The table below lists the lattice parameter c, volume per atom and density of 12 crystals of space group R32. I calculated all values with PET-MAD-S 1.6+D3(BJ) in UPET 0.3.1.

```
crystal      c (Å)  volume per atom (Å³)  density (g/cm³)
CaZrS3     17.9757                23.506            3.214
CaHfS3     17.8606                23.074            4.530
GaInS3     17.0205                19.887            4.688
AlInS3     16.8979                19.411            4.072
BaLa2TiO6  15.9245                17.578            5.281
BaZr3O6    13.7621                13.597            6.192
CdSnO3     14.3614                12.788            7.249
KLiTa2O6   13.7289                11.914            7.023
GaInO3     13.8688                11.058            6.984
LaYAl2O6   12.8635                10.412            6.025
LuYAl2O6   12.5400                 9.886            6.951
ScB5N6     18.9140                 9.665            2.621
```

In most cases, the crystal with the larger lattice parameter c has the lower density. Not every pair follows this. For CdSnO3 the lattice parameter c is 14.3614 Å and for LaYAl2O6 it is 12.8635 Å, so CdSnO3 has the larger lattice parameter c, yet the density of CdSnO3, 7.249 g/cm³, is higher than that of LaYAl2O6, 6.025 g/cm³. The 7 crystals that contain oxygen have a mean lattice parameter c of 13.8642 Å. For the others the mean is 17.7337 Å. Whether all of these crystals can be made is not something these calculations show, and some exist only on paper.